The following table gives calculated values of the mean nearest-neighbour distance and band gap for 11 crystals of three elements. All calculations were carried out with r2SCAN+D3(BJ) in GPAW 26.7.0.

| crystal | structure | mean nearest-neighbour distance (Å) | band gap (eV) |
|---|---|---|---|
| Hf2Se3S | Pm | 2.602 | 0.84 |
| TiSeS | P3m1 | 2.457 | 0.00 |
| YTaSe4 | P-6m2 | 2.723 | 0.00 |
| Ga2HgTe4 | I-4 | 2.654 | 1.22 |
| Hf3TiSe8 | P-3m1 | 2.615 | 0.36 |
| B2PN | P-6m2 | 1.679 | 0.58 |
| LiHF2 | R-3m | 1.354 | 9.13 |
| TiMoS4 | P-6m2 | 2.414 | 0.00 |
| Hf2NbTe6 | P-31m | 2.831 | 0.00 |
| SrZn2As2 | P-3m1 | 2.638 | 0.78 |
| AlCuTe2 | P3m1 | 2.553 | 0.00 |

The band gap and the mean nearest-neighbour distance did not show any clear connection here.